Calculated longitudinal speed of sound and mean nearest-neighbour distance of crystals that contain zinc

For 18 crystals that contain zinc, the longitudinal speed of sound and mean nearest-neighbour distance were calculated with Stillinger-Weber in LAMMPS. The values are given below.

```
crystal	longitudinal speed of sound (km/s)	mean nearest-neighbour distance (Å)
Zn3Se2S (I-4m2)	4.94	2.4096
ZnCd4HgTe3Se3 (Cm)	3.64	2.6359
Zn6Cd2SeS7 (P3m1)	5.30	2.3676
ZnCdHg2S4 (Amm2)	4.08	2.4414
Zn5Cd3S8 (Pm)	5.39	2.3744
Zn8Te4SeS3 (I-4m2)	5.05	2.4582
ZnCd2Hg3Te6 (P1)	3.10	2.7356
ZnCd2Te3 (C2)	3.55	2.7121
ZnHg3Te4 (Cm)	2.96	2.7204
ZnCd3Se4 (P-43m)	4.20	2.5372
ZnCd4Hg3Te8 (C2)	3.18	2.7520
ZnCd3TeSe3 (P3m1)	4.02	2.5826
Zn3CdTe2SeS (P3m1)	4.60	2.5237
ZnHgTeSe (Pmm2)	3.45	2.5658
ZnCd3TeS3 (R3m)	4.59	2.4893
ZnCdTe2 (P-4m2)	3.58	2.6936
Zn2TeS (P3m1)	5.38	2.4405
ZnCdSe2 (I-42d)	4.25	2.5052
```

The longitudinal speed of sound ranges from 2.96 km/s for ZnHg3Te4 to 5.39 km/s for Zn5Cd3S8. As a rule, the mean nearest-neighbour distance falls as the longitudinal speed of sound rises in this table. Against the tendency, the mean nearest-neighbour distance of Zn3CdTe2SeS is larger than that of ZnCdHg2S4 (2.5237 Å against 2.4414 Å), although Zn3CdTe2SeS has the higher longitudinal speed of sound (4.60 km/s against 4.08 km/s). A further exception is found for ZnCd4HgTe3Se3 and ZnHgTeSe: ZnCd4HgTe3Se3 has the higher longitudinal speed of sound (3.64 km/s against 3.45 km/s), yet its mean nearest-neighbour distance is larger than that of ZnHgTeSe (2.6359 Å against 2.5658 Å).